The table below lists the gap between filled and empty levels and maximum atomic spin moment of 11 point defects in crystals that contain germanium, as calculated with HSE06 in VASP 6.6.1. The calculations use structures that had previously been relaxed with PBEsol.

```
crystal     crystal structure                                      defect  gap between filled and empty levels (eV)  max. spin moment of an atom (μB)
GeSnO4                   Cmmm                Ge vacancy, cell of 23 atoms                                     0.000                               0.6
Si2GeSn3N8                 Pm  Si vacancy (site 2 of 2), cell of 27 atoms                                     0.148                               0.7
Si2Ge3SnN8                 Pm                                    16.7% Al                                     0.000                               0.3
PtGeSe2S2                   –           Sb-doped, sheet, cell of 36 atoms                                     0.470                               0.1
ZrHfGe2O8                 I-4                   P-doped, cell of 24 atoms                                     1.033                               0.1
MgGeO3                     Cm                                      25% Cu                                     1.996                               0.7
HfGeO4                 P6_3mc                  As-doped, cell of 36 atoms                                     2.452                               0.4
SiGe3Sn2                 P3m1  Sn vacancy (site 1 of 4), cell of 35 atoms                                     0.000                               0.0
Si3Ge                   P-4m2                Ge vacancy, cell of 63 atoms                                     0.408                               0.0
MnGeP2Se6                   –   Se-on-P antisite, sheet, cell of 30 atoms                                     0.436                               4.3
Si3Ge3N8                   R3                Si vacancy, cell of 27 atoms                                     1.474                               0.6
```

No clear connection between the maximum atomic spin moment and the gap between filled and empty levels can be seen among these crystals.